**Crystals that contain titanium: formation energy and volume per atom**

Below are the formation energy and volume per atom of 10 crystals that contain titanium. The calculations used MACE-MPA-0 as implemented in MACE. No calculation is needed for the mean atomic mass, since the formula determines it.

| crystal | formation energy (eV/atom) | mean atomic mass (u) | volume per atom (Å³) |
|---|---|---|---|
| TiCrH (Amm2) | -0.0590 | 33.6 | 9.932 |
| Ti3NbCN3 (R3m) | -1.4221 | 36.3 | 10.005 |
| Ti2Mo2CN3 (Imm2) | -0.8207 | 42.7 | 10.047 |
| ZrHf2TiO8 (Amm2) | -3.4598 | 52.0 | 11.187 |
| Ba2CaTi3O9 (P4/mmm) | -3.2228 | 40.2 | 12.654 |
| BaCaTiNbO6 (Pmmm) | -3.0382 | 41.4 | 13.120 |
| TiAl2Rh (P4/mmm) | -0.6484 | 51.2 | 14.851 |
| Ti6AgIr (Pm-3) | -0.2594 | 73.4 | 16.013 |
| Hf2TiVSi4 (Pmm2) | -0.4095 | 71.0 | 16.055 |
| TiAlMo (half-Heusler) | 0.5633 | 56.9 | 18.744 |

There is a tendency for the mean atomic mass to be higher when the volume per atom is larger. Ba2CaTi3O9 and Ti2Mo2CN3 run counter to this tendency. The volume per atom of Ba2CaTi3O9 (12.654 Å³) exceeds that of Ti2Mo2CN3 (10.047 Å³), whereas the mean atomic mass of Ba2CaTi3O9 (40.2 u) is lower than that of Ti2Mo2CN3 (42.7 u). Likewise, the mean atomic mass of BaCaTiNbO6 is lower than that of ZrHf2TiO8 (41.4 u against 52.0 u), even though BaCaTiNbO6 has the larger volume per atom, 13.120 Å³ against 11.187 Å³. The volume per atom ranges from 9.932 Å³ for TiCrH to 18.744 Å³ for TiAlMo.